For 10 crystals of space group R3m, the table gives the maximum zone-centre phonon frequency without LO shift and mean nearest-neighbour distance that MACE yields at the MACE-MPA-0 level.

```
crystal,"max. phonon at Γ, no LO shift (cm⁻¹)",mean nearest-neighbour distance (Å)
TaCuIr3W,348.5,2.58
LiInAsCl,314.9,2.57
AlGaIn2SbAs3,342.4,2.56
In4CdAs4O,477.3,2.53
InAgSO,308.5,2.48
GaAgSO,363.1,2.33
Hf3TiC3N,667.1,2.25
Mg2Zn2GeO5,581.2,2.00
InAsO3,703.0,1.89
CdCu3SiSnO8,935.9,1.89
```

The table places CdCu3SiSnO8 at the top in maximum zone-centre phonon frequency without LO shift, with 935.9 cm⁻¹, and InAgSO at the bottom, with 308.5 cm⁻¹. Where the maximum zone-centre phonon frequency without LO shift is higher, the mean nearest-neighbour distance is usually smaller. TaCuIr3W and InAgSO run against this tendency: TaCuIr3W has the higher maximum zone-centre phonon frequency without LO shift of the two (348.5 cm⁻¹ against 308.5 cm⁻¹), yet its mean nearest-neighbour distance, 2.58 Å, is larger than that of InAgSO, 2.48 Å.